### Calculated values of band gap and effective electron mass for crystals with the rock-salt structure

The table lists the band gap and effective electron mass of 7 crystals with the rock-salt structure, calculated with PBEsol in Elk 10.4.9. The geometries entering these calculations had been relaxed with r2SCAN. The column of mean atomic mass is determined by the formula, not by the calculations.

```
crystal	band gap (eV)	mean atomic mass (u)	electron mass (mₑ)
LiF	9.23	13.0	0.90
BaS	2.11	84.7	0.44
CaS	2.25	36.1	0.41
SrS	2.37	59.8	0.41
CsF	5.29	76.0	0.41
LiBr	4.87	43.4	0.34
PbS	0.33	119.6	0.14
```

Where the band gap is larger, the mean atomic mass is usually lower. CsF departs from this trend. Its band gap is larger than that of CaS (5.29 eV against 2.25 eV), yet its mean atomic mass is higher (76.0 u against 36.1 u). Values of the band gap lie between 0.33 eV, for PbS, and 9.23 eV, for LiF. For the 4 crystals that contain sulfur, the mean band gap is 1.76 eV. The remaining crystals average 6.46 eV. Along the series CaS 2.25 eV, SrS 2.37 eV, BaS 2.11 eV, the band gap changes direction as the element moves down its group.